The maximum gap near the Fermi level and maximum atomic spin moment shown here for 12 point defects in crystals that contain magnesium come from PBEsol calculations run in SIESTA 5.4.2. Relaxation of the structures had been done with r2SCAN in advance.

| crystal | crystal structure | defect | max. gap near the Fermi level (eV) | max. spin moment of an atom (μB) |
|---|---|---|---|---|
| MgMnO2 | P2_1/m | O interstitial, cell of 33 atoms | 1.00 | 4.33 |
| Mg2AlAgTe4 | I-42m | Ti-doped, cell of 40 atoms | 1.14 | 1.06 |
| MgZnO2 | Cm | Zn vacancy (site 1 of 4), cell of 31 atoms | 1.91 | 0.50 |
| MgRhF6 | R-3 | Sb-doped, cell of 32 atoms | 1.30 | 0.44 |
| MgScGaO4 | R3m | Au-doped, cell of 28 atoms | 1.01 | 0.43 |
| Mg3BN3 | P4/mmm | Mg vacancy (5-fold site), cell of 55 atoms | 0.76 | 0.40 |
| MgZn2O3 | R3 | Mg vacancy (site 2 of 2), cell of 23 atoms | 1.62 | 0.38 |
| MgTe | wurtzite | Mg vacancy, cell of 35 atoms | 2.24 | 0.36 |
| Mg2ZnO3 | P-3m1 | Zn vacancy, cell of 23 atoms | 3.47 | 0.23 |
| MgAl2Ga2CdO8 | Imm2 | Mg-on-Al antisite, cell of 28 atoms | 2.90 | 0.15 |
| MgO2 | Pa-3 | Y-doped, cell of 48 atoms | 2.67 | 0.08 |
| MgSnP2S6 | – | Si-doped, sheet, cell of 30 atoms | 1.71 | 0.06 |

Where the maximum gap near the Fermi level is larger, the maximum atomic spin moment tends to be smaller. One exception is Ti-doped Mg2AlAgTe4: its maximum gap near the Fermi level is larger than that of the Mg vacancy in Mg3BN3 (1.14 eV against 0.76 eV), yet its maximum atomic spin moment is larger (1.06 μB against 0.40 μB). With 4.33 μB, the O interstitial in MgMnO2 has the largest maximum atomic spin moment listed, while Si-doped MgSnP2S6 has the smallest at 0.06 μB. The O interstitial in MgMnO2 and Au-doped MgScGaO4 have nearly the same maximum gap near the Fermi level (1.00 eV and 1.01 eV) but clearly different maximum atomic spin moment, 4.33 μB against 0.43 μB.